### Films that contain yttrium: ionisation energy and band gap

This table gives calculated values of the ionisation energy and band gap for 8 films that contain yttrium. The calculations used r2SCAN as implemented in the unnamed code.

| crystal | crystal structure | film | ionisation energy (eV) | band gap (eV) |
|---|---|---|---|---|
| Y3In2N5(11-20) | R-3m | 5.2 Å | 3.48 | 0.29 |
| YScInN3(110) | I4mm | 7.0 Å | 3.78 | 1.18 |
| Y2ScInN4(100) | I-4m2 | 12.0 Å | 3.75 | 1.58 |
| YSc2Cu3O6(11-20) | – | 10 Å, Y at the surface | 3.34 | 2.13 |
| Ba2YNbO6(110) | Fm-3m | 9.0 Å | 5.50 | 2.74 |
| Y2O3(0001) | P-3m1 | 5.8 Å | 6.63 | 4.51 |
| YAlO3(11-20) | R-3c | 10.6 Å | 6.79 | 4.76 |
| CsKY2F8(11-20) | – | 8 Å, Cs at the surface | 7.75 | 7.19 |

On the whole, the band gap and the ionisation energy rise together: where the band gap is larger, the ionisation energy is mostly higher too. One counterexample is YSc2Cu3O6(11-20), whose band gap of 2.13 eV is larger than that of YScInN3(110) (1.18 eV), although its ionisation energy, 3.34 eV, is lower than the 3.78 eV of YScInN3(110). Of the crystals listed, 3 contain indium. Their mean band gap is 1.02 eV, while that of the others is 4.27 eV.